### A comparison of lattice parameter a, density of states near the Fermi level, formation energy and density among crystals of space group P-3m1 that contain carbon

The table below lists the lattice parameter a, density of states near the Fermi level, formation energy and density of 11 crystals of space group P-3m1 that contain carbon, calculated with PBEsol in Quantum ESPRESSO.

| crystal | a (Å) | DOS within 0.2 eV of the Fermi level (states/eV per atom) | formation energy (eV/atom) | density (g/cm³) |
|---|---|---|---|---|
| HfTa2C3 | 3.18 | 0.27 | -0.826 | 14.086 |
| Hf2TaC3 | 3.21 | 0.23 | -0.946 | 13.512 |
| Ta2NbC3 | 3.14 | 0.32 | -0.680 | 12.399 |
| Hf2NbCN2 | 3.19 | 0.31 | -1.425 | 11.942 |
| Zr2TaC3 | 3.24 | 0.25 | -0.885 | 9.172 |
| Ti2TaC2N | 3.06 | 0.34 | -1.220 | 8.648 |
| TiMo2CN2 | 3.00 | 0.48 | -0.748 | 7.949 |
| ZrNb2C3 | 3.19 | 0.31 | -0.753 | 7.523 |
| Cr2C | 2.80 | 0.72 | -0.120 | 6.747 |
| Al2PbC2 | 3.46 | 0.22 | 0.374 | 6.695 |
| Ti3Nb3C4 | 3.08 | 0.43 | -0.597 | 6.245 |

Crystals with a higher density of states near the Fermi level tend to have a smaller lattice parameter a, though not without exceptions. The rule does not hold for every pair. Although Hf2NbCN2 has the higher density of states near the Fermi level (0.31 states/eV per atom, compared with 0.27 states/eV per atom for HfTa2C3), its lattice parameter a of 3.19 Å is larger than the 3.18 Å of HfTa2C3. Cr2C has the highest density of states near the Fermi level in the set, at 0.72 states/eV per atom, while the lowest density of states near the Fermi level belongs to Al2PbC2, at 0.22 states/eV per atom. Among the crystals that contain tantalum, 5 in number, the mean density of states near the Fermi level is 0.28 states/eV per atom, against 0.41 states/eV per atom among the others.

Some of the crystals considered here exist only on paper, and calculations like these do not show which of them can be made.